Calculated mean nearest-neighbour distance and elastic constant C12 of crystals with the Heusler structure that contain lead

For 6 crystals with the Heusler structure that contain lead, the table gives mean nearest-neighbour distance and elastic constant C12 as calculated with PBEsol in VASP.

| crystal | mean nearest-neighbour distance (Å) | C12 (GPa) |
|---|---|---|
| Li2CdPb | 2.9165 | 32.6 |
| FeRu2Pb | 2.7031 | 172.0 |
| Li2InPb | 2.9675 | 31.2 |
| YCu2Pb | 2.8825 | 71.2 |
| TaNi2Pb | 2.6846 | 174.2 |
| CdAg2Pb | 2.9984 | 74.2 |

As a rule, a higher elastic constant C12 goes with a smaller mean nearest-neighbour distance in this table. Against the trend, the mean nearest-neighbour distance of CdAg2Pb (2.9984 Å) is larger than that of Li2CdPb (2.9165 Å), even though the elastic constant C12 of CdAg2Pb is higher, 74.2 GPa against 32.6 GPa. CdAg2Pb shows the largest mean nearest-neighbour distance here (2.9984 Å), TaNi2Pb the smallest (2.6846 Å).